Computed formation energy and volume per atom: crystals of space group P-6m2

In the table, 17 crystals of space group P-6m2 are given with their formation energy and volume per atom, which were obtained from optB88-vdW calculations in CP2K 2026.2.

\begin{tabular}{lrr}
\hline
crystal & formation energy (eV/atom) & volume per atom (Å³) \\
\hline
WTeSe & -0.2529 & 24.2 \\
Mo2SeS3 & -0.9934 & 19.0 \\
B2SbN & 1.5090 & 16.2 \\
Ca4As2Se & -1.1728 & 36.9 \\
Hf6AlSiC4 & -1.0052 & 14.8 \\
ZnPbS2 & -0.6016 & 28.5 \\
ZnGe4PbN2 & 0.3048 & 18.5 \\
TaSnS4 & -0.7031 & 21.3 \\
Na6GeTe & -0.3958 & 29.3 \\
ZnPbSe2 & -0.4324 & 32.3 \\
TiTeSe & -0.8620 & 25.8 \\
Cd4As2Se & -0.1557 & 31.0 \\
HfSeS & -1.4432 & 23.8 \\
ZnPbSeS & -0.4774 & 30.6 \\
Y4SbAsS3 & -1.7576 & 26.3 \\
TaMo3S8 & -1.1190 & 18.8 \\
WSnS4 & -0.4994 & 20.6 \\
\hline
\end{tabular}

The formation energy of B2SbN, 1.5090 eV/atom, is the highest value in the table. At the other end, -1.7576 eV/atom is obtained for Y4SbAsS3. When the volume per atom and the formation energy are compared across the table, no consistent relation is found.